## Results for films with (110) faces: minimum direct gap and ionisation energy

For 14 films with (110) faces, we calculated minimum direct gap and ionisation energy with HSE06 as implemented in VASP, and the results are collected below. For the structures, we relied on a prior relaxation with LDA.

| crystal | crystal structure | film | minimum direct gap (eV) | ionisation energy (eV) |
|---|---|---|---|---|
| LuYN2(110) | P4/mmm | 7.1 Å | 1.2 | 3.73 |
| ScInN2(110) | P4/mmm | 6.8 Å | 1.6 | 4.07 |
| GaSb(110) | zinc blende | 12.8 Å | 1.5 | 4.85 |
| InSb(110) | zinc blende | 13.7 Å | 1.3 | 4.88 |
| AlSb(110) | zinc blende | 19.5 Å | 1.9 | 5.27 |
| Zn2Ge2As3P(110) | – | 8 Å, P at the surface | 1.5 | 5.43 |
| ZnTe(110) | zinc blende | 8.5 Å | 2.9 | 5.62 |
| CdTe(110) | zinc blende | 9.1 Å | 2.3 | 5.73 |
| InAlN2(110) | I-42d | 9.9 Å | 2.4 | 6.01 |
| AlP(110) | zinc blende | 5.8 Å | 1.2 | 6.05 |
| ZnSe(110) | zinc blende | 11.8 Å | 3.0 | 6.24 |
| CdO(110) | zinc blende | 7.1 Å | 1.7 | 6.57 |
| BeSe(110) | zinc blende | 7.2 Å | 4.0 | 6.59 |
| TiO2(110) | I4_1/amd | 5.3 Å | 4.5 | 8.21 |

- There is a clear tendency in the table for a higher ionisation energy to come with a larger minimum direct gap.
- Look at AlP(110) and AlSb(110) to see that the rule is not strict: AlP(110) has a higher ionisation energy (6.05 eV against 5.27 eV), but a smaller minimum direct gap (1.2 eV against 1.9 eV).
- The same thing happens with CdO(110) and ZnTe(110). Here CdO(110) has the higher ionisation energy, 6.57 eV against 5.62 eV, yet its minimum direct gap is smaller: 1.7 eV for CdO(110) and 2.9 eV for ZnTe(110).
- Compare CdO(110) and BeSe(110): almost equal in ionisation energy (6.57 eV against 6.59 eV), but well apart in minimum direct gap (1.7 eV against 4.0 eV).
- Of all entries, TiO2(110) has the highest ionisation energy, at 8.21 eV, and LuYN2(110) the lowest, at 3.73 eV.